**Results for crystals of three elements: band gap and effective electron mass**

I calculated the band gap and effective electron mass of 10 crystals of three elements with r2SCAN, using VASP 6.6.1, and the values are collected below. All structures come from an earlier relaxation with PBEsol. I list the mean atomic mass for reference. It comes from the formula, not from the calculations.

| crystal | mean atomic mass (u) | band gap (eV) | electron mass (mₑ) |
|---|---|---|---|
| CaTa2O6 (P4_2/mnm) | 55.33 | 3.11 | 2.1 |
| LaScO3 (P2/m) | 46.37 | 3.22 | 1.2 |
| CuAgCl2 (R-3m) | 60.58 | 0.57 | 0.3 |
| NaSbO3 (P4/mbm) | 38.55 | 1.18 | 0.4 |
| Sb6C5O5 (Cm) | 54.41 | 0.31 | 0.4 |
| SnSiO4 (Pmn2_1) | 35.13 | 2.73 | 0.3 |
| CaInAs (P3m1) | 76.61 | 0.37 | 0.3 |
| Zr3HfO8 (P1) | 48.35 | 4.20 | 1.5 |
| Ba3Zr2O7 (I4/mmm) | 58.87 | 3.72 | 0.5 |
| K6ZnS4 (P6_3mc) | 38.93 | 2.46 | 0.4 |

Split by whether they contain oxygen, the crystals give mean effective electron masses of 0.9 mₑ (the 7 that do) and 0.3 mₑ (the rest). Most crystals with a larger effective electron mass also have a larger band gap. Compared with SnSiO4, Sb6C5O5 has a larger effective electron mass (0.4 mₑ against 0.3 mₑ) and still a band gap that is smaller (0.31 eV against 2.73 eV). CaTa2O6 and Ba3Zr2O7 are a further exception: CaTa2O6 has the larger effective electron mass (2.1 mₑ against 0.5 mₑ), yet its band gap is smaller than that of Ba3Zr2O7 (3.11 eV against 3.72 eV).